The band gap and net spin moment per atom of 11 crystals of three elements are given below. These values come from calculations with HSE06 in VASP. The geometries used here come from an earlier relaxation with PBEsol. The calculations do not produce the mean atomic mass. That value is fixed by the composition of each crystal.

```
crystal   structure  band gap (eV)  net moment per atom (μB)  mean atomic mass (u)
TiInF4        P-43m          0.460                     0.167                    40
Eu2TeS       P4/mmm          0.000                     3.497                   116
GdLuO3         P3m1          5.694                     1.400                    76
Cs2MnF4      I4/mmm          5.247                     0.000                    57
Ni3P2O8      P2_1/c          4.958                     0.462                    28
Li2VSe2       P-4m2          0.000                     0.600                    45
AlFe3O6          R3          3.120                     0.500                    29
SmSbTe       P4/nmm          0.000                     1.683                   133
TaCrTe4        Cmmm          0.000                     0.512                   124
MnBi2Se4       C2/m          1.176                     0.714                   113
Nd2CuO4      I4/mmm          0.000                     0.851                    59
```

The largest net spin moment per atom in the table belongs to Eu2TeS, at 3.497 μB. The smallest belongs to Cs2MnF4, at 0.000 μB. Compare any two crystals in the table. In most cases, the one with the higher mean atomic mass also has the larger net spin moment per atom. An example against the trend is Cs2MnF4 compared with AlFe3O6. With 57 u against 29 u, Cs2MnF4 has the higher mean atomic mass. Its net spin moment per atom, however, is smaller: 0.000 μB against 0.500 μB. Split the table into two groups. The 3 crystals that contain tellurium have a mean net spin moment per atom of 1.897 μB. The others have a mean of 0.587 μB.